Listed here are 6 crystals that contain zinc together with their longitudinal speed of sound and shear modulus, as calculated in CP2K at the optB88-vdW level.

| crystal | longitudinal speed of sound (km/s) | shear modulus (GPa) |
|---|---|---|
| KZnBi (P4/nmm) | 2.5 | 9.70 |
| ZnGeSbP (I2_12_12_1) | 4.5 | 31.12 |
| ZrZn (CsCl type) | 4.8 | 39.04 |
| HfZn (CsCl type) | 3.9 | 45.25 |
| ZnS (rock salt) | 5.6 | 47.03 |
| NbZn3 (Cu3Au type) | 5.2 | 69.24 |

The shear modulus is highest for NbZn3, at 69.24 GPa, and lowest for KZnBi, at 9.70 GPa. The longitudinal speed of sound and the shear modulus tend to go up and down together across the table. Compare HfZn and ZnGeSbP: the shear modulus is higher for HfZn (45.25 GPa as opposed to 31.12 GPa), yet the longitudinal speed of sound of HfZn is lower, at 3.9 km/s against 4.5 km/s.